**Density of states near the Fermi level, surface energy and mean nearest-neighbour distance computed for a set of films with (001) faces that contain silver**

The density of states near the Fermi level, surface energy and mean nearest-neighbour distance given here for 15 films with (001) faces that contain silver are results of PBE calculations run in VASP.

| crystal | crystal structure | film | DOS within 0.2 eV of the Fermi level (states/eV per atom) | surface energy (J/m²) | mean nearest-neighbour distance (Å) |
|---|---|---|---|---|---|
| Zr2Ag(001) | I4/mmm | 18.2 Å | 1.098 | 2.28 | 3.017 |
| CaAg(001) | Cmcm | 7.0 Å | 0.555 | 0.64 | 3.014 |
| ScAg2(001) | I4/mmm | 9.0 Å | 0.956 | 1.26 | 2.934 |
| Ag3Sn(001) | Pmmn | 5.3 Å | 0.393 | 0.55 | 2.914 |
| Ag(001) | fcc | 6.2 Å | 0.364 | 0.83 | 2.904 |
| CdAg2(001) | Immm | 9.0 Å | 0.277 | 0.82 | 2.888 |
| Ti2Ag(001) | I4/mmm | 6.0 Å | 2.407 | 2.73 | 2.883 |
| Mg2Ag5(001) | C2/m | 13.2 Å | 0.315 | 0.99 | 2.867 |
| Li2Ag5(001) | C2/m | 8.6 Å | 0.350 | 0.65 | 2.769 |
| Mg2CuAgAs2(001) | P-4m2 | 19.9 Å | 0.083 | 0.50 | 2.717 |
| Ag2Te(001) | P2_1/c | 3.9 Å | 0.098 | 0.19 | 2.717 |
| Al3Ag2(001) | C2/m | 15.0 Å | 0.403 | 0.92 | 2.693 |
| Ni3Ag2Sn2(001) | C2/m | 15.2 Å | 0.684 | 0.99 | 2.565 |
| AgAs2(001) | Pnnm | 4.5 Å | 0.559 | 0.60 | 2.505 |
| BaAgO2(001) | Cmcm | 6.6 Å | 0.430 | 0.57 | 2.190 |

- In general, the surface energy is higher where the density of states near the Fermi level is higher.
- Compared with Mg2Ag5(001), AgAs2(001) goes against the tendency. Its density of states near the Fermi level is higher (0.559 states/eV per atom against 0.315 states/eV per atom), but its surface energy is lower (0.60 J/m² against 0.99 J/m²).
- The density of states near the Fermi level ranges from 0.083 states/eV per atom for Mg2CuAgAs2(001) to 2.407 states/eV per atom for Ti2Ag(001).